The following table summarises the band gap, effective hole mass, formation energy and mean nearest-neighbour distance obtained so far for 10 crystals of 5 elements. Every value comes from a calculation with LDA, run in VASP.

<table>
<tr><th>crystal</th><th>structure</th><th>band gap (eV)</th><th>hole mass (mₑ)</th><th>formation energy (eV/atom)</th><th>mean nearest-neighbour distance (Å)</th></tr>
<tr><td>Ba2Ca2Hf3TiO12</td><td>P-4</td><td>2.740</td><td>1.2</td><td>-3.694</td><td>2.1179</td></tr>
<tr><td>Ba2Ca2HfTi3O12</td><td>P-4</td><td>1.994</td><td>1.2</td><td>-3.572</td><td>2.0748</td></tr>
<tr><td>ZrHfIn4Si2O14</td><td>Cm</td><td>2.825</td><td>2.5</td><td>-2.714</td><td>1.8246</td></tr>
<tr><td>Y2Sc4AlInN8</td><td>Fmmm</td><td>0.450</td><td>0.4</td><td>-1.786</td><td>2.1934</td></tr>
<tr><td>Sc3AlGaIn3N8</td><td>Cm</td><td>1.269</td><td>0.6</td><td>-1.053</td><td>2.1725</td></tr>
<tr><td>ScAlGa2In2N6</td><td>P1</td><td>1.952</td><td>2.1</td><td>-0.923</td><td>1.9548</td></tr>
<tr><td>K2SnBiAsS6</td><td>P3</td><td>1.294</td><td>0.8</td><td>-0.718</td><td>2.5677</td></tr>
<tr><td>AlInCu2SeS3</td><td>P1</td><td>0.700</td><td>0.4</td><td>-0.694</td><td>2.2928</td></tr>
<tr><td>MgZnCd4Se5S</td><td>Pm</td><td>0.797</td><td>0.2</td><td>-0.686</td><td>2.4956</td></tr>
<tr><td>MgCu2SiSe3S</td><td>Cm</td><td>1.062</td><td>0.4</td><td>-0.602</td><td>2.2615</td></tr>
</table>

The mean nearest-neighbour distance ranges from 1.8246 Å for ZrHfIn4Si2O14 up to 2.5677 Å for K2SnBiAsS6. In most cases, the crystals whose effective hole mass is larger are those whose mean nearest-neighbour distance is smaller. This tendency does not hold everywhere. K2SnBiAsS6 has a larger effective hole mass than Y2Sc4AlInN8 (0.8 mₑ against 0.4 mₑ), yet its mean nearest-neighbour distance of 2.5677 Å is larger than the 2.1934 Å of Y2Sc4AlInN8.